Calculations with SCAN in VASP 6.6.1 give the ionisation energy, band gap and electron affinity listed below for 9 films with (001) faces. The structures entering these calculations were taken from an earlier relaxation with PBEsol.

| crystal | crystal structure | film | ionisation energy (eV) | band gap (eV) | electron affinity (eV) |
|---|---|---|---|---|---|
| NaF(001) | rock salt | 9.3 Å | 7.233 | 6.550 | 0.68 |
| ZrO2(001) | I4_1/amd | 5.3 Å | 6.159 | 4.115 | 2.04 |
| Cd2P3I(001) | C2/c | 7.4 Å | 4.899 | 0.339 | 4.56 |
| PbSe(001) | rock salt | 9.2 Å | 4.545 | 0.888 | 3.66 |
| MgTa2O6(001) | P4_2/mnm | 18.4 Å | 7.801 | 3.051 | 4.75 |
| Zn2Te3O8(001) | C2/c | 17.3 Å | 6.127 | 3.649 | 2.48 |
| RbBr(001) | rock salt | 10.2 Å | 6.122 | 4.979 | 1.14 |
| PtP2(001) | Pa-3 | 5.7 Å | 5.615 | 0.635 | 4.98 |
| SnO2(001) | rutile | 6.4 Å | 7.323 | 1.293 | 6.03 |

The band gap is largest for NaF(001), at 6.550 eV, and smallest for Cd2P3I(001), at 0.339 eV. The band gap broadly runs against the electron affinity: where the electron affinity is larger, the band gap is mostly smaller. One exception concerns SnO2(001) and Cd2P3I(001). The electron affinity is larger for SnO2(001) (6.03 eV) than for Cd2P3I(001) (4.56 eV), while the band gap of SnO2(001), at 1.293 eV, is larger than that of Cd2P3I(001), at 0.339 eV.